Computed distance to the site's neighbours and density of states near the Fermi level of point defects in crystals that contain niobium

The table lists 11 point defects in crystals that contain niobium together with their distance to the site's neighbours and density of states near the Fermi level. All values were calculated with PBEsol in the unnamed code.

\begin{tabular}{lrrrr}
\hline
crystal & crystal structure & defect & mean distance to neighbours (Å) & DOS within 0.4 eV of the Fermi level (states/eV per atom) \\
\hline
Ba2TiNbO6 & P4/mmm & N-doped, cell of 30 atoms & 1.91 & 0.181 \\
TaNbN2 & P-6m2 & Hf-doped, cell of 36 atoms & 2.23 & 0.225 \\
NbAl3 & I4/mmm & As-doped, cell of 36 atoms & 2.82 & 0.242 \\
Ta4NbC4 & I4/m & N-doped, cell of 36 atoms & 2.21 & 0.346 \\
NbPt2Si3 & Pmc2\_1 & Ti-doped, cell of 24 atoms & 2.69 & 0.348 \\
Nb2CN & Pm & 12.5\% B & 2.25 & 0.379 \\
CaNbPd6 & P4/mmm & Mg-doped, cell of 32 atoms & 2.82 & 0.513 \\
TaNb3Se8 & P2/m & Sb-doped, cell of 24 atoms & 2.79 & 0.537 \\
NbS & WC type & 5.56\% Se & 2.57 & 0.582 \\
TiNbGe2 & Amm2 & 25\% Ag & 2.88 & 0.644 \\
Nb3Sn & Pm-3n & Hf-doped, cell of 32 atoms & 3.08 & 1.158 \\
\hline
\end{tabular}

The density of states near the Fermi level is highest for Hf-doped Nb3Sn (1.158 states/eV per atom) and lowest for N-doped Ba2TiNbO6 (0.181 states/eV per atom). Sorting the rows by distance to the site's neighbours reveals a pattern. Crystals whose distance to the site's neighbours is larger tend to have a density of states near the Fermi level that is higher, though not in every case. As-doped NbAl3 and NbS with 5.56% Se go against this tendency. As-doped NbAl3 has the larger distance to the site's neighbours of the two (2.82 Å and 2.57 Å), but its density of states near the Fermi level of 0.242 states/eV per atom is lower than that of NbS with 5.56% Se, which is 0.582 states/eV per atom.